Computed values for zinc-doped crystals that contain aluminium: substitution energy and density of states near the Fermi level

The table lists the substitution energy and density of states near the Fermi level of 8 zinc-doped crystals that contain aluminium, calculated with PBEsol in VASP 6.6.1.

\begin{tabular}{lrrrr}
\hline
crystal & crystal structure & defect & substitution energy (eV) & DOS within 0.4 eV of the Fermi level (states/eV per atom) \\
\hline
ZrAl2 & P6\_3/mmc & Zn-doped, cell of 36 atoms & 0.0 & 0.4 \\
AlCu & R-3m & Zn-doped, cell of 32 atoms & 0.2 & 0.3 \\
Sc3Ta3Al2N2 & Amm2 & Zn-doped, cell of 30 atoms & 0.3 & 0.6 \\
Al5Ag & C2/m & Zn-doped, cell of 36 atoms & 0.3 & 0.4 \\
Cr2AlC & P6\_3/mmc & Zn-doped, cell of 32 atoms & 0.4 & 0.8 \\
SrAl2Si2 & P-3m1 & Zn-doped, cell of 30 atoms & 0.4 & 0.2 \\
AlGaCO & P3m1 & Zn-doped, cell of 36 atoms & 0.5 & 0.1 \\
TiNbAl2Ru4 & P4/mmm & Zn-doped, cell of 32 atoms & 1.7 & 0.7 \\
\hline
\end{tabular}

Of the crystals in the table, Zn-doped TiNbAl2Ru4 has the highest substitution energy (1.7 eV) and Zn-doped ZrAl2 has the lowest substitution energy (0.0 eV). Sorting the crystals by substitution energy leaves the density of states near the Fermi level without any clear order, so the two appear unrelated in this set. All defects are taken as neutral. Their energies refer to atoms exchanged with the pure elements.